Below are the lattice parameter a and elastic constant C44 of 13 crystals of the CsCl type. The calculations used AM05 as implemented in SIESTA.

```
crystal	a (Å)	C44 (GPa)
AlCo	2.826	155
FeCo	2.796	154
AlRh	2.975	124
HfCu	3.186	57
YAu	3.533	45
LiAg	3.120	40
SrHg	3.871	30
NaZn	3.527	27
SrTl	4.053	26
NaAg	3.521	24
SrMg	4.131	21
CsAu	4.198	13
CsI	4.586	6
```

There is a tendency for the lattice parameter a to be smaller when the elastic constant C44 is higher. SrHg and NaAg go against this tendency. SrHg has the higher elastic constant C44 (30 GPa against 24 GPa), yet its lattice parameter a is larger: 3.871 Å against 3.521 Å. The mean lattice parameter a is 4.018 Å among the 3 crystals that contain strontium and 3.427 Å among the rest. The lattice parameter a ranges from 2.796 Å for FeCo to 4.586 Å for CsI.